The table below lists the elastic constant C44, mean nearest-neighbour distance and shear modulus of 13 crystals of space group P-43m, as calculated with PBEsol in GPAW 26.7.0.

| crystal | C44 (GPa) | mean nearest-neighbour distance (Å) | shear modulus (GPa) |
|---|---|---|---|
| Ge3C5 | 217.5 | 1.770 | 180 |
| GaAl3As4 | 51.8 | 2.461 | 40 |
| Al4Sb3P | 40.9 | 2.515 | 32 |
| Si3Sn5 | 38.6 | 2.635 | 31 |
| Al3GaSb4 | 37.5 | 2.657 | 30 |
| Mg3ZnSe4 | 24.6 | 2.500 | 17 |
| Cd3HgSe4 | 22.3 | 2.634 | 15 |
| CdHg3Te4 | 20.2 | 2.810 | 14 |
| NbCu3S4 | 19.8 | 2.318 | 28 |
| K4SnS4 | 8.0 | 2.753 | 9 |
| Rb4SnS4 | 6.5 | 2.816 | 8 |
| Cs4SnS4 | 6.1 | 2.888 | 7 |
| BaLi3GaTe4 | 0.3 | 2.797 | 2 |

The elastic constant C44 ranges from 0.3 GPa for BaLi3GaTe4 to 217.5 GPa for Ge3C5. A tendency is apparent: where the shear modulus is higher, the elastic constant C44 is usually higher as well. One exception is NbCu3S4, compared with Cd3HgSe4. Although the shear modulus of NbCu3S4 is higher (28 GPa against 15 GPa), its elastic constant C44 (19.8 GPa) is lower than that of Cd3HgSe4 (22.3 GPa). Substituting one element by its heavier group neighbours lowers the elastic constant C44 step by step (K4SnS4 8.0 GPa, Rb4SnS4 6.5 GPa, Cs4SnS4 6.1 GPa).